**Worked example: change in volume per atom and distance to the site's neighbours of point defects in crystals that contain nickel**

Here we look at 17 point defects in crystals that contain nickel. For each one, the change in volume per atom and distance to the site's neighbours were calculated with CHGNet 0.3.0, using the chgnet package.

```
crystal       crystal structure                      defect  change in volume (%)  mean distance to neighbours (Å)
HfNi2Si2                 I4/mmm   W-doped, cell of 45 atoms                -0.909                             2.95
GeNi2O4                  spinel  Al-doped, cell of 28 atoms                -0.560                             1.95
FeNiPt                     P3m1                    11.1% Ga                -0.293                             2.64
Ta2NiO6                P4_2/mnm                    12.5% Cr                -0.131                             2.05
Mn2Fe2CoNi11               Pmmm  Cu-doped, cell of 32 atoms                -0.029                             2.51
MnNi3                Cu3Au type  Fe-doped, cell of 32 atoms                 0.168                             2.51
NiO                        R-3m  Fe-doped, cell of 28 atoms                 0.877                             2.13
ScNiSb             half-Heusler  Pt-doped, cell of 48 atoms                 0.884                             2.77
Ni4CuAgSn2                 R-3m                    6.25% Mn                 0.996                             2.89
AlNi                  CsCl type                    3.12% Hf                 1.121                             2.61
Fe3Co4Ni5                  Amm2  Ru-doped, cell of 24 atoms                 1.254                             2.53
Fe3CoNi8                   Pmmm                    6.25% Al                 1.270                             2.51
FeNi3                Cu3Au type  Re-doped, cell of 32 atoms                 1.335                             2.51
FeNi                     P4/mmm                      25% Cu                 1.695                             2.53
LiVNiO4                    Cmcm  Pb-doped, cell of 28 atoms                 6.547                             2.42
Ni2B                     I4/mcm                       25% S                 7.907                             2.23
Ni3Pd                Cu3Au type                    16.7% Au                 9.227                             2.65
```

For these crystals, the change in volume per atom and the distance to the site's neighbours do not appear to be related in any clear way.